Crystals that contain oxygen with their computed minimum optical phonon frequency and mean nearest-neighbour distance

We calculated the minimum optical phonon frequency and mean nearest-neighbour distance for 17 crystals that contain oxygen using SevenNet-0+D3(BJ) in SevenNet, and the results are gathered in the table. The mean atomic mass in the table is taken from the formula, not from the calculations.

```
crystal	structure	min. optical phonon at Γ (cm⁻¹)	mean nearest-neighbour distance (Å)	mean atomic mass (u)
GePbO4	Cmmm	97	1.9591	57.30
HfCd2SnO6	C2/m	-47	2.0978	61.80
TaPbSbO6	F-43m	-82	2.0754	67.32
SiSnN2O	Cc	107	1.7416	38.16
ScAlGa2O6	C2/m	-86	1.8637	30.74
Ba2TaAlO6	P4/mmm	99	2.1417	57.86
Na2TaNbO6	R3	70	2.0194	41.58
CaSn2PbO6	P4/mmm	-203	2.2001	58.07
Cs3Na3Br2O2	Fmmm	-50	2.7490	65.95
SrMgZrHfO6	Pmm2	-28	2.0973	47.76
AlInCu2O4	P-3m1	36	1.9080	41.61
Al2AsNO8	P222	62	1.6098	22.57
HfSiN2O	Cc	101	1.7246	50.12
MgZnIr4O8	F-43m	-59	2.0357	70.47
ZnCdSn2O4	P4mm	-161	2.1741	59.90
Sc2GaInO6	Cm	23	2.0043	37.04
BaCaTi2O6	P4mm	-87	2.0681	36.91
```

As a rough rule in this set, the larger the mean nearest-neighbour distance, the higher the mean atomic mass, with some pairs breaking the pattern. A case that breaks the pattern is BaCaTi2O6. Its mean nearest-neighbour distance of 2.0681 Å is larger than the 1.7246 Å of HfSiN2O, and yet its mean atomic mass, at 36.91 u, is lower than the 50.12 u of HfSiN2O.

With a mean nearest-neighbour distance of 2.0754 Å, TaPbSbO6 is close to BaCaTi2O6 at 2.0681 Å. Their mean atomic masses are not close, though, at 67.32 u and 36.91 u. The largest mean nearest-neighbour distance in the table belongs to Cs3Na3Br2O2, at 2.7490 Å. At the other end, Al2AsNO8 has the smallest mean nearest-neighbour distance, at 1.6098 Å.

A word on the phonon frequencies listed here: any negative number marks an imaginary frequency, which tells us the structure is unstable in this form. A word of caution: whether all of these crystals can be made is not something these calculations show. Some of them have never left the paper.